Calculated values of c-axis product of resistivity and mean free path, basal-plane Drude plasma energy and longitudinal speed of sound for crystals of space group P4/mmm that contain copper

The following table gives calculated values of the c-axis product of resistivity and mean free path, basal-plane Drude plasma energy and longitudinal speed of sound for 8 crystals of space group P4/mmm that contain copper. All calculations were carried out with PBEsol in Quantum ESPRESSO.

```
crystal  c-axis product of resistivity and mean free path (×10⁻¹⁶ Ω m²)  basal-plane Drude plasma energy (eV)  longitudinal speed of sound (km/s)
Al2NiCu                                                           10.15                                  7.00                               6.414
NiCu                                                               8.61                                  6.13                               5.652
Al2CoCu                                                           12.53                                  5.78                               6.504
ZnNiCu2                                                           18.76                                  6.53                               5.469
CuRh                                                               5.41                                  7.19                               5.330
Ti2AlCu                                                           21.55                                  4.11                               6.425
Ti2GaCu                                                           20.10                                  4.49                               5.763
CuIr                                                               5.25                                  8.06                               4.763
```

The values of the longitudinal speed of sound spanned the range between CuIr, with 4.763 km/s, and Al2CoCu, with 6.504 km/s. As a tendency, the longitudinal speed of sound decreased across the table as the basal-plane Drude plasma energy increased.

This did not hold for Al2NiCu and NiCu. The basal-plane Drude plasma energy of Al2NiCu was higher (7.00 eV against 6.13 eV), while its longitudinal speed of sound was higher (6.414 km/s against 5.652 km/s). Crystals that contain aluminium, of which there were 3, had a mean longitudinal speed of sound of 6.448 km/s, compared with 5.395 km/s for all others.